# Table of computed density, Young's modulus and formation energy for crystals that contain silicon

The table below lists the density, Young's modulus and formation energy of 9 crystals that contain silicon. All values were calculated with PET-OMat-S+D3(BJ) in UPET.

| crystal | density (g/cm³) | Young's modulus (GPa) | formation energy (eV/atom) |
|---|---|---|---|
| Ga2CdSiAs4 (I-42m) | 5.136 | 86.21 | -0.166 |
| Si6GeSn5 (P3m1) | 4.406 | 83.03 | 0.137 |
| Cu2HgSiTe4 (Aem2) | 6.544 | 50.87 | -0.021 |
| Zr3Si6Ge3N16 (P1) | 4.238 | 185.67 | -0.966 |
| ScNbSi2 (Pmn2_1) | 5.029 | 234.07 | -0.795 |
| AuSi2P3 (Imm2) | 5.089 | 117.74 | -0.138 |
| SiGe5P6 (Cm) | 4.134 | 87.50 | -0.030 |
| MgZnIn2Si2N6 (P1) | 5.302 | 217.78 | -0.753 |
| CdCu2SiTe4 (Aem2) | 5.893 | 53.71 | -0.078 |

The table shows a tendency for the Young's modulus to decrease as the formation energy increases, such that crystals with a higher formation energy mostly have a lower Young's modulus. Si6GeSn5 and Cu2HgSiTe4 do not follow the tendency. The formation energy is 0.137 eV/atom for Si6GeSn5 and -0.021 eV/atom for Cu2HgSiTe4, so higher for Si6GeSn5, while the Young's modulus of Si6GeSn5 (83.03 GPa) is higher than that of Cu2HgSiTe4 (50.87 GPa). The values of the Young's modulus span the interval between 50.87 GPa, found for Cu2HgSiTe4, and 234.07 GPa, found for ScNbSi2.